### Computed maximum atomic spin moment and volume per atom of crystals that contain titanium

Here I collect 14 crystals that contain titanium and give their maximum atomic spin moment and volume per atom, each calculated with PBEsol using SIESTA.

```
crystal        structure  max. spin moment of an atom (μB)  volume per atom (Å³)
Sr2TiMoO6           I4/m                             0.000                12.072
Ti3NbO8             C222                             0.000                11.754
TiAu2             I4/mmm                             0.307                16.415
YScTi2O6           P-3m1                             0.390                11.935
TiN              WC type                             0.402                 9.623
LaTiTaNbO8            P2                             0.612                12.397
Ti3VO8              C2/m                             0.822                10.213
TiVO4               Cmmm                             0.901                10.041
TiTa2VO8              Cm                             1.927                12.689
TiVSi       half-Heusler                             2.553                17.585
Ti3MnS6              R-3                             3.040                16.540
Ti4FeCoO8          F-43m                             3.379                10.546
TiFe2RuO6             R3                             3.614                10.085
Ti4MnFeO8          F-43m                             4.287                10.737
```

In this table I see no clear relation between the maximum atomic spin moment and the volume per atom. Of the crystals in the table, 3 contain iron. Their mean maximum atomic spin moment is 3.760 μB, while the others average 0.996 μB.